We compute the heat capacity at 300 K, Young's modulus and minimum optical phonon frequency of 13 crystals of two elements with PBEsol, using VASP 6.6.1, and collect the results in the table below.

| crystal | isobaric heat capacity at 300 K (J/(K·mol of atoms)) | Young's modulus (GPa) | min. optical phonon at Γ (cm⁻¹) |
|---|---|---|---|
| Ge2Sn (I4_1/amd) | 23.7 | 83 | 48.8 |
| GeSn (P-3m1) | 24.1 | 55 | 26.8 |
| Si7Ge (P-4m2) | 20.4 | 149 | 101.4 |
| Al3Ni (P-6m2) | 23.5 | 72 | 111.3 |
| VPd2 (Immm) | 24.5 | 242 | 141.0 |
| ZrMo2 (cubic Laves) | 24.0 | 164 | 170.4 |
| Al2Cu (antifluorite) | 23.0 | 149 | 264.2 |
| Si7Sn (P-43m) | 20.7 | 129 | 89.1 |
| Ga2S3 (Cc) | 22.3 | 62 | 68.0 |
| SiO2 (P4_32_12) | 15.4 | 61 | 45.2 |
| CaSi2 (P4_332) | 22.5 | 58 | 60.8 |
| InBr (Cmcm) | 26.6 | 26 | 24.1 |
| SiS2 (Cc) | 20.7 | 41 | 54.8 |

The minimum optical phonon frequency and the Young's modulus follow a common trend: where the minimum optical phonon frequency is higher, the Young's modulus is usually higher too. Al3Ni and Si7Sn illustrate a departure: the minimum optical phonon frequency is 111.3 cm⁻¹ for Al3Ni and 89.1 cm⁻¹ for Si7Sn, but the Young's modulus of Al3Ni (72 GPa) is lower than that of Si7Sn (129 GPa). Al2Cu and VPd2 form another exception. Al2Cu has the higher minimum optical phonon frequency (264.2 cm⁻¹ versus 141.0 cm⁻¹), yet its Young's modulus is lower (149 GPa versus 242 GPa). Of all entries, Al2Cu shows the highest minimum optical phonon frequency, at 264.2 cm⁻¹, while InBr shows the lowest minimum optical phonon frequency, at 24.1 cm⁻¹.